# Bulk modulus, minimum optical phonon frequency and transverse speed of sound of crystals of three elements: calculated values

Using the unnamed code with PBE, I calculated the bulk modulus, minimum optical phonon frequency and transverse speed of sound of 14 crystals of three elements, and these are the values.

| crystal | structure | bulk modulus (GPa) | min. optical phonon at Γ (cm⁻¹) | transverse speed of sound (km/s) |
|---|---|---|---|---|
| Ga2HgTe4 | I-4 | 25 | 40.6 | 1.596 |
| Ga2SbAs | R3m | 51 | 49.7 | 2.504 |
| GaInAs2 | P-4m2 | 54 | 59.8 | 2.433 |
| CuInS2 | Pmn2_1 | 60 | 53.8 | 2.250 |
| Ga3AlAs4 | P-4m2 | 63 | 66.0 | 2.939 |
| Al3GaSe6 | R3 | 71 | 79.1 | 2.581 |
| Cr2CdS4 | spinel | 82 | 92.4 | 2.767 |
| CdCO3 | R-3c | 89 | 94.5 | 2.583 |
| TiSiO4 | F-43m | 112 | 25.4 | 3.748 |
| AgAuPd2 | C2/m | 141 | 78.1 | 1.876 |
| GaInN2 | P-4m2 | 143 | 143.7 | 3.347 |
| HfGeN2 | R-3m | 159 | -160.2 | 3.293 |
| V2SiC | P4/mmm | 188 | -110.4 | 4.218 |
| Nb3CN2 | C2/m | 297 | 100.9 | 4.400 |

The bulk modulus and the transverse speed of sound tend to go together: a higher bulk modulus mostly comes with a higher transverse speed of sound. One exception is AgAuPd2: its bulk modulus is higher than that of Ga3AlAs4 (141 GPa against 63 GPa), yet its transverse speed of sound is lower (1.876 km/s against 2.939 km/s). Nb3CN2 has the highest transverse speed of sound in the table (4.400 km/s), and Ga2HgTe4 has the lowest transverse speed of sound (1.596 km/s). For the 3 crystals that contain carbon, the transverse speed of sound averages 3.734 km/s, while the others average 2.667 km/s. AgAuPd2 and GaInN2 are almost equal in bulk modulus, at 141 GPa and 143 GPa. Their transverse speeds of sound, 1.876 km/s and 3.347 km/s, are clearly apart.

In the table, a negative phonon frequency stands for an imaginary one. Where one appears, the structure is not stable in this form.